The effective electron masses of crystals that contain nitrogen

The following table gathers calculated effective electron masses for 9 crystals that contain nitrogen. The calculations were performed in VASP 6.6.1 at the PBE+D3(BJ) level. The calculations start from structures that had been relaxed with PBEsol. It should be borne in mind that the mean atomic mass follows from the formula rather than from the calculations.

```
crystal,electron mass (mₑ),mean atomic mass (u)
Si2GeN4 (P2_1/m),0.429,26.4
AlBPN (Pmc2_1),0.539,20.7
AlGaInN3 (Cm),0.163,42.3
Ge2SiN4 (Cc),0.302,32.8
Ge3N4 (P31c),0.257,39.1
Ge2SnN4 (Pm),0.192,45.7
BaLi4N2 (I4_1/amd),0.296,27.6
NaLiH4N2 (Fdd2),0.463,7.7
AlIn4N5 (C2/m),0.112,55.6
```

There is a general tendency for the effective electron mass to be smaller in those crystals whose mean atomic mass is higher. Compare AlBPN with NaLiH4N2. With 20.7 u against 7.7 u, AlBPN has a higher mean atomic mass, yet its effective electron mass of 0.539 mₑ is larger than the 0.463 mₑ of NaLiH4N2. At 0.539 mₑ, the effective electron mass of AlBPN is the largest in the table, whereas that of AlIn4N5, at 0.112 mₑ, is the smallest.

It should be borne in mind that such calculations say nothing about whether every one of these crystals can be synthesised. Some are purely hypothetical.